The values below are calculated with r2SCAN in the unnamed code and cover the volume per atom, minimum optical phonon frequency, minimum direct gap and effective hole mass of 12 crystals of space group Cmc2_1.

```
crystal    volume per atom (Å³)  min. optical phonon at Γ (cm⁻¹)  minimum direct gap (eV)  hole mass (mₑ)
Sc3BN4                     11.5                           -377.0                      1.7           1.110
Ag2SiTe3                   30.5                             23.8                      0.9           0.520
Mg2CdSeS2                  24.6                             53.0                      2.9           0.694
LuTaO4                     13.0                             67.6                      4.3           1.861
Sr2ZnAsP                   26.3                             69.9                      0.9           0.349
YTaO4                      13.1                             72.4                      4.4           2.125
Ga2BP3                     16.9                            103.3                      1.8           0.306
Ge2N2O                     13.8                            143.9                      3.5           1.485
Si2N2O                     11.9                            184.7                      5.6           2.436
Mg2AsN3                    12.0                            189.9                      3.4           1.316
Li2SiO3                     9.8                            210.0                      6.4           2.399
Al3BN4                      9.2                            239.5                      4.6           0.681
```

The data show a broad trend in which the minimum direct gap is larger where the effective hole mass is larger. The tendency does not hold for Ge2N2O and Al3BN4. With an effective hole mass of 1.485 mₑ, Ge2N2O exceeds Al3BN4 (0.681 mₑ) in this respect, but its minimum direct gap of 3.5 eV is smaller than that of Al3BN4, which is 4.6 eV. Separating the 5 crystals that contain oxygen from the rest gives mean values of minimum direct gap of 4.8 eV and 2.3 eV, respectively. The table lists imaginary phonon frequencies with a negative sign. Where one appears, the structure is not stable in this form.